### Survey of maximum gap near the Fermi level, maximum atomic spin moment and change in volume per atom across point defects in crystals that contain silicon

The table below lists the maximum gap near the Fermi level, maximum atomic spin moment and change in volume per atom of 9 point defects in crystals that contain silicon, calculated with PBEsol in VASP 6.6.1.

```
crystal     crystal structure                      defect  max. gap near the Fermi level (eV)  max. spin moment of an atom (μB)  change in volume (%)
SiGe2Sn3N8                 Pm                     16.7% V                                 1.2                             0.781                 -1.90
ZrHfSi2O8               I-4m2   B-doped, cell of 36 atoms                                 4.5                             0.175                 -1.58
SrSi6N8                  Imm2   O-doped, cell of 30 atoms                                 2.3                             0.101                 -0.04
SiO2                    I-4m2                      10% Ag                                 3.6                             0.139                  0.10
Si3N4                  P6_3/m   C-doped, cell of 42 atoms                                 2.8                             0.348                  0.95
SnSiO4                   Cmmm                     12.5% N                                 0.6                             0.585                  1.69
Si3Ge3N8                   C2   O-doped, cell of 28 atoms                                 1.2                             0.326                  1.70
Y2Si2O7                  C2/m  Bi-doped, cell of 33 atoms                                 2.9                             0.289                  3.84
SiGeN2O                    Cc                      25% Ga                                 3.3                             0.185                  3.84
```

For most pairs of crystals in the table, the one with the larger maximum atomic spin moment has the smaller maximum gap near the Fermi level. One departure from the trend concerns SiGeN2O with 25% Ga and O-doped SrSi6N8. With 0.185 μB against 0.101 μB, SiGeN2O with 25% Ga has the larger maximum atomic spin moment, but its maximum gap near the Fermi level (3.3 eV) is larger than that of O-doped SrSi6N8 (2.3 eV). Among the crystals in the table, SiGe2Sn3N8 with 16.7% V has the largest maximum atomic spin moment, at 0.781 μB, and O-doped SrSi6N8 has the smallest maximum atomic spin moment, at 0.101 μB.